The mean nearest-neighbour distance, minimum optical phonon frequency and maximum zone-centre phonon frequency without LO shift of 13 crystals that contain mercury were computed with PBEsol. GPAW was used for all runs, and the table shows the results.

```json
[
  {"crystal": "MgZn2Hg (Heusler)", "mean nearest-neighbour distance (Å)": 2.834, "min. optical phonon at Γ (cm⁻¹)": 96.0, "max. phonon at Γ, no LO shift (cm⁻¹)": 201},
  {"crystal": "CaHgBi (half-Heusler)", "mean nearest-neighbour distance (Å)": 3.096, "min. optical phonon at Γ (cm⁻¹)": 83.5, "max. phonon at Γ, no LO shift (cm⁻¹)": 144},
  {"crystal": "MgHgS2 (R-3m)", "mean nearest-neighbour distance (Å)": 2.384, "min. optical phonon at Γ (cm⁻¹)": 81.5, "max. phonon at Γ, no LO shift (cm⁻¹)": 380},
  {"crystal": "NaHg2Bi (Heusler)", "mean nearest-neighbour distance (Å)": 3.209, "min. optical phonon at Γ (cm⁻¹)": 55.0, "max. phonon at Γ, no LO shift (cm⁻¹)": 132},
  {"crystal": "HgGeSe2 (Pmn2_1)", "mean nearest-neighbour distance (Å)": 2.492, "min. optical phonon at Γ (cm⁻¹)": 30.6, "max. phonon at Γ, no LO shift (cm⁻¹)": 253},
  {"crystal": "Cd3HgSe4 (P-43m)", "mean nearest-neighbour distance (Å)": 2.634, "min. optical phonon at Γ (cm⁻¹)": 28.2, "max. phonon at Γ, no LO shift (cm⁻¹)": 184},
  {"crystal": "Cd2HgSe2S (I-4m2)", "mean nearest-neighbour distance (Å)": 2.586, "min. optical phonon at Γ (cm⁻¹)": 26.3, "max. phonon at Γ, no LO shift (cm⁻¹)": 252},
  {"crystal": "HgCdTe2 (R3m)", "mean nearest-neighbour distance (Å)": 2.808, "min. optical phonon at Γ (cm⁻¹)": 24.0, "max. phonon at Γ, no LO shift (cm⁻¹)": 144},
  {"crystal": "CaZnHgS3 (P3m1)", "mean nearest-neighbour distance (Å)": 2.456, "min. optical phonon at Γ (cm⁻¹)": 19.2, "max. phonon at Γ, no LO shift (cm⁻¹)": 336},
  {"crystal": "Hg4Te3S (Pmm2)", "mean nearest-neighbour distance (Å)": 2.691, "min. optical phonon at Γ (cm⁻¹)": 18.4, "max. phonon at Γ, no LO shift (cm⁻¹)": 233},
  {"crystal": "HgTe (P6_3mc)", "mean nearest-neighbour distance (Å)": 2.819, "min. optical phonon at Γ (cm⁻¹)": 18.2, "max. phonon at Γ, no LO shift (cm⁻¹)": 135},
  {"crystal": "Hg4TeSe3 (P-43m)", "mean nearest-neighbour distance (Å)": 2.691, "min. optical phonon at Γ (cm⁻¹)": 16.0, "max. phonon at Γ, no LO shift (cm⁻¹)": 163},
  {"crystal": "HfHg2 (cubic Laves)", "mean nearest-neighbour distance (Å)": 2.970, "min. optical phonon at Γ (cm⁻¹)": -61.2, "max. phonon at Γ, no LO shift (cm⁻¹)": 217}
]
```

The maximum zone-centre phonon frequency without LO shift ranges from 132 cm⁻¹ for NaHg2Bi to 380 cm⁻¹ for MgHgS2. Crystals with a higher maximum zone-centre phonon frequency without LO shift mostly have a smaller mean nearest-neighbour distance. An exception to the trend: HfHg2 has a higher maximum zone-centre phonon frequency without LO shift than HgCdTe2 (217 cm⁻¹ against 144 cm⁻¹), but a larger mean nearest-neighbour distance (2.970 Å against 2.808 Å). MgZn2Hg and Hg4TeSe3 form one more exception. The maximum zone-centre phonon frequency without LO shift is higher for MgZn2Hg (201 cm⁻¹) than for Hg4TeSe3 (163 cm⁻¹). The mean nearest-neighbour distance, however, is larger for MgZn2Hg. It is 2.834 Å, compared with 2.691 Å for Hg4TeSe3. Of the crystals in the table, 4 contain sulfur. They average 300 cm⁻¹ in maximum zone-centre phonon frequency without LO shift. The remaining crystals average 175 cm⁻¹.

Imaginary phonon frequencies are shown in the table with a negative sign. Any such value means that this form of the structure is not stable.